## Table: elastic constant C44, Poisson's ratio, bulk modulus and density for crystals that contain bismuth

I calculated the elastic constant C44, Poisson's ratio, bulk modulus and density of 19 crystals that contain bismuth with PBEsol in VASP. The results are in the table.

| crystal | C44 (GPa) | Poisson's ratio | bulk modulus (GPa) | density (g/cm³) |
|---|---|---|---|---|
| CsZnBi (P4/nmm) | 6 | 0.2486 | 16 | 6.5 |
| RbZnBi (P4/nmm) | 8 | 0.2741 | 19 | 6.2 |
| Li3Bi (Fm-3m) | 44 | 0.1907 | 30 | 5.2 |
| In2BiSb (P-4m2) | 21 | 0.3175 | 39 | 6.4 |
| BaAuBi (P6_3/mmc) | 22 | 0.2727 | 45 | 9.5 |
| Ga2InBi2As (I-4m2) | 23 | 0.3177 | 45 | 6.8 |
| GaInBiAs (P-4m2) | 24 | 0.3151 | 48 | 6.5 |
| Al2BiAs (P-4m2) | 38 | 0.2723 | 56 | 5.2 |
| BiF3 (ReO3 type) | 6 | 0.3462 | 69 | 4.8 |
| LuBi2BrO4 (P4/mmm) | 30 | 0.2632 | 77 | 9.1 |
| KBiO3 (cubic perovskite) | 52 | 0.2000 | 95 | 6.6 |
| YPtBi (half-Heusler) | 46 | 0.3004 | 99 | 11.1 |
| ScNiBi (half-Heusler) | 56 | 0.2523 | 101 | 8.9 |
| CuBiO2 (R-3m) | 8 | 0.4164 | 107 | 7.4 |
| ZrCoBi (half-Heusler) | 56 | 0.2788 | 134 | 10.3 |
| HfRhBi (half-Heusler) | 55 | 0.3251 | 141 | 12.8 |
| BiPO4 (I4_1/a) | 38 | 0.3967 | 150 | 7.2 |
| ScGa2BiO6 (R3) | 59 | 0.3132 | 154 | 7.2 |
| RuBiO3 (R3c) | 88 | 0.3494 | 187 | 10.1 |

Crystals with a higher elastic constant C44 mostly have a higher bulk modulus as well, though not without exceptions. An exception is Li3Bi: its elastic constant C44 is higher than that of CuBiO2 (44 GPa against 8 GPa), yet its bulk modulus is lower (30 GPa against 107 GPa).